## Density, mean nearest-neighbour distance and effective hole mass of crystals that contain selenium

The table below lists the density, mean nearest-neighbour distance and effective hole mass of 8 crystals that contain selenium, which we calculate with r2SCAN in VASP. The formula gives the mean atomic mass, so no calculation enters it.

| crystal | structure | density (g/cm³) | mean atomic mass (u) | mean nearest-neighbour distance (Å) | hole mass (mₑ) |
|---|---|---|---|---|---|
| Ga3InTl4Se8 | P-42m | 6.751 | 111 | 2.66 | 0.6 |
| MgZnHg6Se2S6 | Cm | 6.652 | 103 | 2.48 | 0.2 |
| CdSnTeSe | Ima2 | 6.194 | 109 | 2.83 | 0.3 |
| Ga2CdSe4 | I-4 | 5.160 | 81 | 2.46 | 0.4 |
| MgAg2SnSe4 | I-4 | 5.119 | 84 | 2.58 | 0.3 |
| Mg3ZnSe4 | R-3m | 4.710 | 57 | 2.71 | 0.6 |
| Zn4SeS3 | Cm | 4.465 | 55 | 2.34 | 0.4 |
| LiInSe2 | I-42d | 4.407 | 70 | 2.57 | 0.5 |

The table shows a tendency for mean atomic mass and density to rise together. The tendency does not hold for CdSnTeSe and MgZnHg6Se2S6. With 109 u against 103 u, CdSnTeSe has the higher mean atomic mass, yet its density (6.194 g/cm³) is lower than that of MgZnHg6Se2S6 (6.652 g/cm³). CdSnTeSe is less dense than MgZnHg6Se2S6 even though its atoms are heavier. The reason is that they take up more room: 29.34 Å³ per atom against 25.64 Å³. Of all crystals in the table, Ga3InTl4Se8 has the highest density (6.751 g/cm³) and LiInSe2 the lowest (4.407 g/cm³).